# Maximum atomic spin moments of crystals that contain oxygen

For 15 crystals that contain oxygen, the table reports the maximum atomic spin moments, computed at the r2SCAN level in VASP. The crystal structures were relaxed beforehand with PBEsol. Unlike the other columns, the mean atomic mass is obtained from the formula alone.

```
crystal      structure  max. spin moment of an atom (μB)  mean atomic mass (u)
MnSnO3             R3c                              4.47                 44.33
AlFe4GeO8        F-43m                              3.79                 32.21
Ba2FeSnO6       P4/mmm                              3.43                 54.52
GeFe2O4         spinel                              3.63                 35.47
VRuO3              R3c                              1.42                 40.00
FeNiO2            C2/m                              3.49                 36.63
CdCu2SnO4        P-3m1                              0.20                 52.78
Mn3TlAuO8           Cm                              2.92                 53.40
Sr3Co2Br2O5     I4/mmm                              2.68                 51.71
W2MoSnO8          Immm                              1.91                 59.19
TiOF              R-3m                              0.93                 27.62
TiNbO4          P4/mmm                              0.51                 34.13
ZrCo2PbO6       P4/mmm                              0.00                 51.23
BaSrRu2O6         Pmma                              1.42                 52.31
GeNi2O4         spinel                              1.65                 36.29
```

The maximum atomic spin moment does not follow the mean atomic mass in any evident way within this set. For the 4 crystals that contain iron, the maximum atomic spin moment averages 3.58 μB. The other crystals average 1.65 μB. Within the table, the maximum atomic spin moment is largest for MnSnO3, at 4.47 μB, and smallest for ZrCo2PbO6, at 0.00 μB. The data set includes crystals that exist only on paper. Whether each of them can be made is not something these calculations reveal.